We calculated the work function and maximum atomic spin moment of 12 films with (110) faces. The method was PBE, and the program was SIESTA. The results fill the table below. The crystal structures were relaxed beforehand with a different method, PBEsol.

| crystal | crystal structure | film | work function (eV) | max. spin moment of an atom (μB) |
|---|---|---|---|---|
| TiCrN2(110) | P4/mmm | 8.3 Å | 3.15 | 2.6 |
| Fe2CoNiB2(110) | Fmm2 | 5.3 Å | 4.30 | 2.8 |
| V2FeRu(110) | P4/mmm | 8.3 Å | 4.34 | 1.4 |
| FeRu2Sn(110) | Heusler | 8.7 Å | 4.35 | 3.1 |
| MnZn(110) | CsCl type | 6.2 Å | 4.43 | 3.6 |
| MnAl2Co(110) | P4/mmm | 7.9 Å | 4.51 | 3.1 |
| MnCoNiPd(110) | Pmm2 | 6.3 Å | 4.52 | 4.0 |
| CoNiPd(110) | I4mm | 5.5 Å | 4.55 | 2.0 |
| FeCo(110) | CsCl type | 5.9 Å | 4.58 | 2.9 |
| Fe2NiSi(110) | F-43m | 7.9 Å | 4.61 | 3.0 |
| MnCoNiPt(110) | Pmm2 | 4.3 Å | 4.79 | 3.7 |
| Ni6PdPt(110) | – | 8 Å, Pt at the surface | 5.16 | 0.8 |

Knowing the work function of a crystal in this table tells you little about its maximum atomic spin moment. MnCoNiPd(110) and CoNiPd(110) have nearly the same work function, 4.52 eV and 4.55 eV. Their maximum atomic spin moment differs clearly, though: 4.0 μB against 2.0 μB. Group the crystals by whether they contain nickel. The 6 that do have a mean work function of 4.66 eV. The others have 4.23 eV. At the top for work function stands Ni6PdPt(110), with 5.16 eV. At the bottom stands TiCrN2(110), with 3.15 eV.